A table of formation energy and density for crystals that contain silver

Here are 11 crystals that contain silver, each with its formation energy and density as calculated with MACE-MPA-0 in MACE.

```
crystal             formation energy (eV/atom)  density (g/cm³)
Co2NiAg (P4/mmm)                          0.34             9.31
GaCoAgSb (Pmn2_1)                         0.07             8.33
InCu2AgAu2 (I4mm)                        -0.02            11.46
Ag3Sn (P6_3/mmc)                         -0.02             9.41
TaAl3Ag2 (P4mm)                          -0.03             7.99
LiAlAg2 (P4/mmm)                         -0.19             6.44
GdAl3Ag (I4mm)                           -0.37             5.73
NbAgS3 (R3c)                             -0.47             4.73
AlAgSe2 (Amm2)                           -0.49             4.79
Sr2Ag2PbAs (P-6m2)                       -0.53             6.54
Ca2AgIO6 (Fm-3m)                         -1.43             4.89
```

The highest density belongs to InCu2AgAu2 (11.46 g/cm³), the lowest density to NbAgS3 (4.73 g/cm³). Crystals with a higher formation energy tend to have a higher density as well. Co2NiAg and InCu2AgAu2 run the other way. The formation energy of Co2NiAg, at 0.34 eV/atom, is higher than the -0.02 eV/atom of InCu2AgAu2, yet the density of Co2NiAg is lower, at 9.31 g/cm³ against 11.46 g/cm³. GdAl3Ag and Sr2Ag2PbAs break the pattern too. With -0.37 eV/atom, GdAl3Ag has the higher formation energy of the two, while Sr2Ag2PbAs has -0.53 eV/atom. Even so, GdAl3Ag has the lower density: 5.73 g/cm³, compared with 6.54 g/cm³ for Sr2Ag2PbAs.